Results for antimony-doped crystals: maximum atomic spin moment and maximum gap near the Fermi level

The maximum atomic spin moment and maximum gap near the Fermi level of 9 antimony-doped crystals were computed with PBEsol. SIESTA 5.4.2 was used for all runs, and the table shows the results. Before these calculations, the structures had been relaxed with PBE.

| crystal | crystal structure | defect | max. spin moment of an atom (μB) | max. gap near the Fermi level (eV) |
|---|---|---|---|---|
| Mg3MnTe4 | P-4m2 | Sb-doped, cell of 32 atoms | 4.5 | 0.24 |
| MnSe | R-3m | Sb-doped, cell of 28 atoms | 4.3 | 0.80 |
| Mn2CrO6 | – | Sb-doped, sheet, cell of 36 atoms | 2.9 | 0.46 |
| ZrTi2Pb3O9 | Cmm2 | Sb-doped, cell of 30 atoms | 0.3 | 1.18 |
| ZrHfGe2O8 | I-4 | Sb-doped, cell of 24 atoms | 0.2 | 1.84 |
| Mg2GeSnO6 | R3 | Sb-doped, cell of 40 atoms | 0.2 | 2.07 |
| Si2GeN4 | Cc | Sb-doped, cell of 28 atoms | 0.2 | 1.42 |
| TiSe2O6 | P2_1/c | Sb-doped, cell of 36 atoms | 0.2 | 1.51 |
| ZrTiO4 | I-4m2 | Sb-doped, cell of 30 atoms | 0.2 | 2.22 |

Of all crystals in the table, Sb-doped ZrTiO4 has the largest maximum gap near the Fermi level and Sb-doped Mg3MnTe4 the smallest. The maximum gap near the Fermi level and the maximum atomic spin moment tend to move in opposite directions. A larger maximum gap near the Fermi level usually comes with a smaller maximum atomic spin moment. An exception to the trend: Sb-doped MnSe has a larger maximum gap near the Fermi level than Sb-doped Mn2CrO6 (0.80 eV against 0.46 eV), but a larger maximum atomic spin moment (4.3 μB against 2.9 μB). The mean maximum gap near the Fermi level is 0.50 eV for the 3 crystals that contain manganese, and 1.71 eV for the others.